# Elastic constant C13, Young's modulus and Poisson's ratio in a set of crystals that contain boron

The table below lists the elastic constant C13, Young's modulus and Poisson's ratio of 16 crystals that contain boron, all calculated with MACE-MPA-0 in MACE.

| crystal | structure | C13 (GPa) | Young's modulus (GPa) | Poisson's ratio |
|---|---|---|---|---|
| PtRh5B6 | R32 | 237.4 | 259.6 | 0.3479 |
| TaB2 | P6_3/mmc | 200.1 | 575.0 | 0.2163 |
| VB2 | P6_3/mmc | 184.7 | 485.1 | 0.2415 |
| Hf8BN3O4 | R-3m | 155.5 | 235.3 | 0.3170 |
| Al2NiB6 | R-3m | 109.4 | 142.6 | 0.3920 |
| Al3BP2N2 | P-4m2 | 100.4 | 177.5 | 0.2645 |
| B5Sb2AsP2 | R3m | 95.3 | 153.2 | 0.3173 |
| ZrTaB2 | P4/mmm | 92.0 | 328.1 | 0.2543 |
| Al2BN3 | P3m1 | 90.0 | 250.2 | 0.3084 |
| Ti2InB | P6_3/mmc | 85.2 | 145.8 | 0.3070 |
| GePbB2O6 | R-3 | 83.2 | 140.9 | 0.3038 |
| InBP2 | P-4m2 | 75.7 | 62.3 | 0.3708 |
| Al4B4As3P5 | P3m1 | 63.1 | 105.2 | 0.3180 |
| Ga2BSbAs2 | I-4m2 | 59.9 | 68.1 | 0.3236 |
| Sc2PbB2O7 | R32 | 53.8 | 47.2 | 0.3895 |
| Ga2InB2Sb5 | R3m | 41.1 | 59.1 | 0.3178 |

Looking at the Young's modulus, the two ends are TaB2 (575.0 GPa) and Sc2PbB2O7 (47.2 GPa). In general, the elastic constant C13 and the Young's modulus go up together, although not in every case. Al2NiB6 and Al2BN3 depart from this pattern. The elastic constant C13 is higher for Al2NiB6 (109.4 GPa) than for Al2BN3 (90.0 GPa), yet the Young's modulus of Al2NiB6, at 142.6 GPa, is lower than the 250.2 GPa found for Al2BN3. Hf8BN3O4 and ZrTaB2 also break the pattern: Hf8BN3O4 has the higher elastic constant C13 (155.5 GPa against 92.0 GPa), yet its Young's modulus of 235.3 GPa is lower than the 328.1 GPa of ZrTaB2. The 3 crystals that contain indium have a mean Young's modulus of 89.1 GPa, compared with 228.3 GPa for the others.